### A table of mean nearest-neighbour distance and surface energy for films with (010) faces

We calculated the mean nearest-neighbour distance and surface energy for 11 films with (010) faces and collected the results in the table below. The method was PET-OMat-S, and the program was UPET 0.3.1.

| crystal | crystal structure | film | mean nearest-neighbour distance (Å) | surface energy (J/m²) |
|---|---|---|---|---|
| AlAuC2N4(010) | C2/m | 6.3 Å | 1.4106 | 0.0 |
| Si3GeC2(010) | Cc | 15.2 Å | 1.9685 | 1.3 |
| NiPdSiGe(010) | P2_1/m | 6.9 Å | 2.3163 | 1.2 |
| BeCd2Se2S(010) | Imm2 | 12.3 Å | 2.3532 | 0.3 |
| FeCoNi(010) | Imm2 | 7.0 Å | 2.4328 | 2.5 |
| Fe3Pd(010) | Cmmm | 4.2 Å | 2.4778 | 1.9 |
| FeSb2(010) | Pnnm | 13.0 Å | 2.5670 | 0.9 |
| Cu3AuSn4(010) | C2/m | 4.3 Å | 2.5759 | 0.7 |
| Al2Cu(010) | Cmcm | 11.7 Å | 2.6503 | 1.1 |
| AgW4(010) | Fmmm | 6.7 Å | 2.6712 | 2.5 |
| CuAuSn2(010) | Imm2 | 5.3 Å | 2.6757 | 0.8 |

In this set of crystals, the surface energy told us little about the mean nearest-neighbour distance. We saw no clear pattern between them.